This update covers 7 films with (110) faces that contain indium, with the mean nearest-neighbour distance, work function and surface energy of each calculated with PBEsol in the unnamed code.

| crystal | crystal structure | film | mean nearest-neighbour distance (Å) | work function (eV) | surface energy (J/m²) |
|---|---|---|---|---|---|
| Hf2InPt2Sb(110) | I-42d | 6.7 Å | 2.684 | 4.4 | 1.876 |
| InPb4Te5(110) | I4/mmm | 9.6 Å | 3.102 | 4.3 | 0.267 |
| InN(110) | rock salt | 16.5 Å | 2.275 | 4.5 | 1.680 |
| LaInCu2(110) | Heusler | 7.2 Å | 2.776 | 3.2 | 1.090 |
| La2GaIn(110) | P4/mmm | 8.0 Å | 3.190 | 3.4 | 0.935 |
| Nb8In(110) | I4/mmm | 6.9 Å | 2.766 | 4.7 | 2.709 |
| V2In(110) | I4/mmm | 6.7 Å | 2.477 | 4.5 | 2.043 |

On the whole, the surface energy follows the work function upward, although some crystals may not fit the trend. Compare InPb4Te5(110) with LaInCu2(110). The work function is larger for InPb4Te5(110) (4.3 eV against 3.2 eV), but the surface energy of InPb4Te5(110) is lower (0.267 J/m² against 1.090 J/m²). At the top end of the surface energy column is Nb8In(110) (2.709 J/m²), and at the bottom end is InPb4Te5(110) (0.267 J/m²).